### Computed distance to the site's neighbours, density of states near the Fermi level and change in volume per atom of point defects in crystals that contain nitrogen

The table lists the distance to the site's neighbours, density of states near the Fermi level and change in volume per atom of 9 point defects in crystals that contain nitrogen, calculated with r2SCAN in the unnamed code.

```
crystal  crystal structure                      defect  mean distance to neighbours (Å)  DOS within 0.4 eV of the Fermi level (states/eV per atom)  change in volume (%)
NbN              NiAs type  Ti-doped, cell of 36 atoms                            2.196                                                        0.2                -0.606
ZrHfN2               P-6m2   W-doped, cell of 36 atoms                            2.216                                                        0.3                -1.128
HfN              rock salt  Gd-doped, cell of 32 atoms                            2.358                                                        0.3                 1.596
ZrN              rock salt                     3.7% Ru                            2.269                                                        0.3                -0.612
Hf2TiN3             P2_1/m                      25% Zr                            2.274                                                        0.4                 0.599
Hf3TiN4               C2/m   O-doped, cell of 48 atoms                            2.313                                                        0.4                 0.105
MoN               P6_3/mmc   K-doped, cell of 32 atoms                            2.364                                                        0.4                 2.197
TiN              rock salt  Lu-doped, cell of 32 atoms                            2.208                                                        0.4                 2.327
Ta2CN               Cmc2_1   S-doped, cell of 32 atoms                            2.381                                                        0.5                 2.644
```

The extremes of the change in volume per atom were 2.644 % for S-doped Ta2CN and -1.128 % for W-doped ZrHfN2. A higher density of states near the Fermi level was, as a rule, accompanied by a larger change in volume per atom. The comparison of W-doped ZrHfN2 with Ti-doped NbN ran counter to this: a density of states near the Fermi level of 0.3 states/eV per atom against 0.2 states/eV per atom came with a change in volume per atom of -1.128 % against -0.606 %, so the change in volume per atom of W-doped ZrHfN2 was smaller.